What follows is a table of effective hole mass and elastic constant C33 for 6 crystals of three elements, computed with CP2K at the PBE+D3 level. No calculation is needed for the mean atomic mass, which is obtained from the composition given by the formula.

```
crystal,structure,mean atomic mass (u),hole mass (mₑ),C33 (GPa)
Al2SbAs,P-4m2,63,0.187,91.8
LiSbS2,R-3m,48,0.791,73.0
GaBP2,R3m,36,0.260,282.4
LiAgH2,R-3m,29,0.170,100.8
SiSnC2,P6_3mc,43,0.541,392.4
BiSb3S6,R3m,77,0.275,31.2
```

The elastic constant C33 is highest for SiSnC2, with 392.4 GPa, and lowest for BiSb3S6, with 31.2 GPa. Across the table, crystals with a higher elastic constant C33 tend to have a lower mean atomic mass, although the trend is not strict. Set against LiAgH2, SiSnC2 breaks the pattern: with 392.4 GPa its elastic constant C33 is higher than the 100.8 GPa of LiAgH2, but with 43 u its mean atomic mass is higher than the 29 u of LiAgH2. The mean elastic constant C33 is 65.3 GPa among the 3 crystals that contain antimony and 258.5 GPa among the rest.